Calculations with SevenNet-l3i5 in SevenNet 0.13.0 give the shear modulus, Debye temperature, longitudinal speed of sound and volume per atom shown here. The set holds 12 crystals that contain iridium.

```
crystal	shear modulus (GPa)	elastic Debye temperature (K)	longitudinal speed of sound (km/s)	volume per atom (Å³)
LaIrGe (I4_1md)	19.0	166	3.7	23.2
Ir3Sn2S2 (R-3m)	35.0	223	3.7	18.5
Ni2IrSi6 (I4/mmm)	24.6	278	5.6	14.1
TiCoNiIr (Pmmm)	64.5	337	4.9	12.8
Al12Ni2Rh6Ir3Ru (Fmm2)	52.2	341	5.4	13.4
CoIrSi (P6_3/mmc)	70.2	345	5.5	12.4
Ni4Ir5 (I4/mmm)	104.1	351	4.8	13.1
Mn9AgIr2N3 (P-3m1)	54.5	353	5.7	12.1
IrRu11 (Pmm2)	88.4	365	5.8	14.0
Al4CoNi2Ir (Pmmm)	56.9	387	5.7	12.5
Co5Ir (Amm2)	83.9	396	5.2	11.6
IrRuO4 (Cmmm)	73.6	431	6.3	11.0
```

Debye temperature and volume per atom tend to move in opposite directions. Where the Debye temperature is higher, the volume per atom is mostly smaller. Take IrRu11 and TiCoNiIr. IrRu11 has the higher Debye temperature, 365 K against 337 K. But its volume per atom is larger, 14.0 Å³ against 12.8 Å³. The same happens with Al4CoNi2Ir and Mn9AgIr2N3. Here Al4CoNi2Ir has a higher Debye temperature (387 K, compared with 353 K for Mn9AgIr2N3). Its volume per atom, however, is larger. The values are 12.5 Å³ for Al4CoNi2Ir and 12.1 Å³ for Mn9AgIr2N3. Of all the crystals here, LaIrGe has the largest volume per atom. Its value is 23.2 Å³. The smallest volume per atom is that of IrRuO4, 11.0 Å³.